## Maximum atomic spin moments of crystals that contain titanium

Below are maximum atomic spin moments for 10 crystals that contain titanium. These are calculated values, obtained with mBJ in VASP 6.6.1. Structures were taken from an earlier relaxation with r2SCAN. Mean atomic masses are given from the formula and are not calculation results.

| crystal | mean atomic mass (u) | max. spin moment of an atom (μB) |
|---|---|---|
| TiMnO3 (R3c) | 30.2 | 4.4 |
| TiFePbBiO6 (Imm2) | 61.6 | 4.0 |
| HfTi2VO8 (Cm) | 37.8 | 0.9 |
| Hf2TiVO8 (Cm) | 48.6 | 0.9 |
| ZrTiFe2Pb2Bi2O12 (C2) | 63.8 | 4.1 |
| HfTiNi2O6 (R3) | 44.0 | 1.8 |
| Ti3VO8 (Cm) | 26.9 | 0.9 |
| TiMnO3 (R-3) | 30.2 | 4.5 |
| TiNiO3 (R3c) | 30.9 | 1.8 |
| LuTiSi2O7 (C2/c) | 35.5 | 0.9 |

Averaged over the 3 crystals that contain vanadium, the maximum atomic spin moment is 0.9 μB. Over the remaining crystals it is 3.1 μB. In this table the maximum atomic spin moment and the mean atomic mass show no clear relation.